Quantum ESPRESSO calculations with PBEsol gave the formation energies of the 10 crystals of space group R3m in the table. The mean atomic mass is taken from the formula, not computed.

```json
[
  {"crystal": "Si5Sn3Pb6", "mean atomic mass (u)": 124.27, "formation energy (eV/atom)": 0.3569},
  {"crystal": "TiCuRu2", "mean atomic mass (u)": 78.39, "formation energy (eV/atom)": 0.1138},
  {"crystal": "Cu3Ag3Sn2", "mean atomic mass (u)": 93.96, "formation energy (eV/atom)": 0.0997},
  {"crystal": "CdHg4Te4Se", "mean atomic mass (u)": 150.41, "formation energy (eV/atom)": -0.1741},
  {"crystal": "Ga3In2As4P", "mean atomic mass (u)": 76.95, "formation energy (eV/atom)": -0.2527},
  {"crystal": "AlGa3AsP3", "mean atomic mass (u)": 50.50, "formation energy (eV/atom)": -0.4148},
  {"crystal": "Li3SbTe3S", "mean atomic mass (u)": 69.68, "formation energy (eV/atom)": -0.5035},
  {"crystal": "Zr2Ti5C3N4", "mean atomic mass (u)": 36.70, "formation energy (eV/atom)": -1.4769},
  {"crystal": "Zr4N3", "mean atomic mass (u)": 58.13, "formation energy (eV/atom)": -1.6866},
  {"crystal": "Si3GeO8", "mean atomic mass (u)": 23.74, "formation energy (eV/atom)": -2.5200}
]
```

On the whole, the mean atomic mass is higher for crystals whose formation energy is higher. An exception: TiCuRu2 has a higher formation energy than CdHg4Te4Se (0.1138 eV/atom against -0.1741 eV/atom), yet its mean atomic mass is lower (78.39 u against 150.41 u).